I calculated the band gap and effective electron mass for 7 crystals that contain calcium with rSCAN, using Quantum ESPRESSO, and put the results in the table below. For the geometries, I used structures that had already been relaxed with PBEsol, a different method. Mean atomic mass is just worked out from the formula, so it isn't a computed result like the other columns.

| crystal | structure | band gap (eV) | electron mass (mₑ) | mean atomic mass (u) |
|---|---|---|---|---|
| CaBr2 | rutile | 4.977 | 0.727 | 66.63 |
| CaBe2N2 | P-3m1 | 2.363 | 0.620 | 17.22 |
| CaBrCl | P2/m | 5.392 | 0.650 | 51.81 |
| SrCaPCl | P4/mmm | 0.344 | 0.212 | 48.53 |
| CaLiP | P-62m | 1.737 | 0.381 | 26.00 |
| Ca2PH | P3m1 | 1.750 | 1.136 | 28.03 |
| Ba2CaWS6 | I4/m | 0.373 | 0.426 | 69.09 |

The band gap ranges from 0.344 eV for SrCaPCl up to 5.392 eV for CaBrCl. Broadly, the crystals with a larger band gap are the ones with a larger effective electron mass, though there are exceptions. CaBrCl doesn't fit that tendency. Its band gap is larger than that of Ca2PH (5.392 eV against 1.750 eV), yet its effective electron mass is smaller (0.650 mₑ against 1.136 mₑ). Compare CaLiP (band gap 1.737 eV, effective electron mass 0.381 mₑ) with Ca2PH (band gap 1.750 eV, effective electron mass 1.136 mₑ): close in the first, clearly apart in the second. Taking the 3 crystals that contain phosphorus as one group, their mean band gap is 1.277 eV, while the other crystals average 3.276 eV.